### Computed maximum gap near the Fermi level and substitution energy, point defects in crystals that contain gallium

I used VASP with r2SCAN to calculate the maximum gap near the Fermi level and substitution energy of the 17 point defects in crystals that contain gallium in this table.

| crystal | crystal structure | defect | max. gap near the Fermi level (eV) | substitution energy (eV) |
|---|---|---|---|---|
| GaAlN2 | P3m1 | Mn-doped, cell of 48 atoms | 1.38 | 3.36 |
| GaBiTeO6 | P312 | Ge-doped, cell of 54 atoms | 2.62 | 2.35 |
| Ga5As4P | Cm | Hg-doped, cell of 30 atoms | 0.89 | 1.89 |
| Ga2HgSe4 | I-4 | Sb-doped, cell of 35 atoms | 0.63 | 1.83 |
| AlGa2InP4 | P-42m | Si-doped, cell of 32 atoms | 1.64 | 1.79 |
| GaInP2 | Cm | Fe-doped, cell of 32 atoms | 0.48 | 1.51 |
| Ga4Sb2AsP | Pm | Si-doped, cell of 32 atoms | 0.38 | 1.22 |
| AlGa3SbAs3 | Amm2 | Cd-doped, cell of 32 atoms | 0.61 | 1.03 |
| Zn2GaAgSe4 | I-42m | Cl-doped, cell of 32 atoms | 1.00 | 1.00 |
| Al4GaInAs6 | C222 | Sb-doped, cell of 24 atoms | 1.51 | 0.94 |
| Al2Ga4As3P3 | Pm | Se-doped, cell of 24 atoms | 1.29 | 0.78 |
| Ga6Sb2AsP3 | C2 | In-doped, cell of 36 atoms | 0.69 | 0.34 |
| GaCd2CuS4 | I-42m | Ag-doped, cell of 40 atoms | 0.99 | 0.19 |
| Ga3AgAs2Se2 | P-4m2 | In-doped, cell of 32 atoms | 0.38 | 0.13 |
| Ga2PN | Cm | S-doped, cell of 32 atoms | 0.72 | 0.13 |
| AlGa3P2N2 | Cm | S-doped, cell of 32 atoms | 0.91 | 0.11 |
| Al3Ga4Sb7 | Cm | As-doped, cell of 42 atoms | 0.99 | -0.58 |

There is no clear tendency linking substitution energy and maximum gap near the Fermi level among these entries.